Calculated effective hole mass and band gap of crystals of space group Amm2

Using VASP with PBEsol, the effective hole mass and band gap were calculated for 6 crystals of space group Amm2, and the table below gives the values. Derived from the formula alone, the mean atomic mass is not a calculated result.

```
crystal        hole mass (mₑ)  band gap (eV)  mean atomic mass (u)
BaCaZr2O6                1.81          3.327                  45.6
Al5GaN6                  0.51          2.780                  24.1
Al3InAs4                 0.18          1.106                  61.9
ZrGe2SnO6                1.18          1.523                  45.1
Sr3HfTiSnO9              1.25          2.837                  50.1
Ta2NbTl3B2O12            1.08          1.989                  64.1
```

BaCaZr2O6 has the largest band gap in the table, 3.327 eV, and Al3InAs4 the smallest band gap, 1.106 eV. A tendency can be seen for the band gap to be larger in crystals whose effective hole mass is larger. Against this trend, ZrGe2SnO6 has a larger effective hole mass than Al5GaN6 (1.18 mₑ and 0.51 mₑ), but a band gap that is smaller, 1.523 eV as opposed to 2.780 eV. With PBEsol, calculated band gaps tend to fall below the measured values.